The table lists the density and minimum direct gap of 9 crystals that contain gold. All values were calculated with PBEsol in VASP 6.6.1.

| crystal | density (g/cm³) | minimum direct gap (eV) |
|---|---|---|
| AlAu2BSe4 (I-4) | 7.35 | 0.26 |
| Cu2AuI3 (P3m1) | 6.94 | 0.51 |
| AlGa2Au3O6 (C2/m) | 10.12 | 0.51 |
| In2Au2Se3O3 (C2) | 8.17 | 0.61 |
| K6InAuS4 (R-3) | 2.82 | 0.85 |
| TaAu3S4 (P-43m) | 7.42 | 1.04 |
| Li6InAuS4 (R-3) | 3.70 | 1.41 |
| RbKAu2O4 (Amm2) | 5.90 | 1.93 |
| LaAuO2 (R-3m) | 8.08 | 2.50 |

Between density and minimum direct gap, no clear connection appears in this table. The minimum direct gap ranges from 0.26 eV for AlAu2BSe4 to 2.50 eV for LaAuO2. For In2Au2Se3O3, the density is 8.17 g/cm³, and for LaAuO2, 8.08 g/cm³. These are nearly the same. The minimum direct gap values, 0.61 eV and 2.50 eV, are not.